Calculated values of change in volume per atom and distance to the site's neighbours for 7 point defects in crystals that contain gallium follow. All runs used LDA in CP2K.

| crystal | crystal structure | defect | change in volume (%) | mean distance to neighbours (Å) |
|---|---|---|---|---|
| GaAs | zinc blende | 12.5% Sb | 6.0 | 2.688 |
| Ga3P2N | P3m1 | O-doped, cell of 24 atoms | 3.1 | 2.309 |
| Al2Ga2AsP3 | Amm2 | 25% Cd | 2.3 | 2.470 |
| GaCuHg2Te4 | I-4 | Mg-doped, cell of 40 atoms | 2.0 | 2.769 |
| Al5GaSb6 | Cm | 5.56% Te | 0.4 | 2.733 |
| AlGaPN | P3m1 | S-doped, cell of 36 atoms | 0.1 | 2.312 |
| Ga4Se3S | P3m1 | 25% Si | -0.6 | 2.373 |

The change in volume per atom ranges from -0.6 % for Ga4Se3S with 25% Si to 6.0 % for GaAs with 12.5% Sb. Across these entries, distance to the site's neighbours and change in volume per atom vary without a clear connection. O-doped Ga3P2N and S-doped AlGaPN have nearly the same distance to the site's neighbours (2.309 Å and 2.312 Å) but clearly different change in volume per atom: 3.1 % against 0.1 %.